### Calculated values of electron affinity and ionisation energy across films with (110) faces

For 11 films with (110) faces, the table reports the electron affinity and ionisation energy. All entries come from AM05 calculations that we run in SIESTA. The crystal structures come from a prior relaxation with PBEsol.

```
crystal        crystal structure              film  electron affinity (eV)  ionisation energy (eV)
YScN2(110)                P4/mmm             7.0 Å                   2.763                     2.8
ScN(110)               rock salt             9.5 Å                   2.580                     2.9
Pb3Te2Se(110)             I4/mmm             9.5 Å                   3.698                     4.4
VNiSi(110)          half-Heusler             7.7 Å                   4.515                     4.5
NbBiTe4(110)                Imma             5.7 Å                   4.434                     4.5
SiGe(110)            zinc blende   5.9 Å, H-capped                   2.987                     4.6
NaC(110)                I4_1/acd             7.1 Å                   1.127                     4.6
HfNF(110)           half-Heusler            16.3 Å                   1.452                     4.8
SiC(110)             zinc blende  15.4 Å, H-capped                   3.405                     5.0
Lu2Si2O7(110)               C2/m            15.9 Å                   2.225                     6.5
GeO2(110)                 rutile            12.5 Å                   6.355                     7.7
```

In this set, the electron affinity does not follow the ionisation energy in any evident way. GeO2(110) has the largest electron affinity in the table (6.355 eV), and NaC(110) has the smallest electron affinity (1.127 eV).